### A table of density and lattice parameter a for crystals of space group P4/mmm that contain cobalt

The table below collects the density and lattice parameter a for 11 crystals of space group P4/mmm that contain cobalt, computed with PET-MAD-S 1.6 in UPET 0.3.1. The mean atomic mass column isn't a calculated result, since it simply follows from the formula.

| crystal | mean atomic mass (u) | density (g/cm³) | a (Å) |
|---|---|---|---|
| CoRuSi2 | 54 | 7.9 | 2.88 |
| CoNiSi4 | 38 | 5.0 | 3.78 |
| YGa5Co | 71 | 7.0 | 4.19 |
| NbCo6W | 79 | 11.4 | 3.58 |
| Hf2MnCo | 118 | 12.7 | 3.15 |
| Al3CoNi2 | 43 | 6.1 | 2.86 |
| Zn2CoAg | 74 | 9.2 | 2.83 |
| Al5CoNi4 | 43 | 6.1 | 2.86 |
| AlGaCo2 | 54 | 7.8 | 2.83 |
| TaCo2Ir | 123 | 15.8 | 3.74 |
| SrZrCo2O6 | 39 | 6.5 | 3.67 |

Sorting these crystals by density tells us nothing clear about their lattice parameter a. If we take just the 3 crystals that contain aluminium, their lattice parameter a averages 2.85 Å, against 3.48 Å for the other crystals.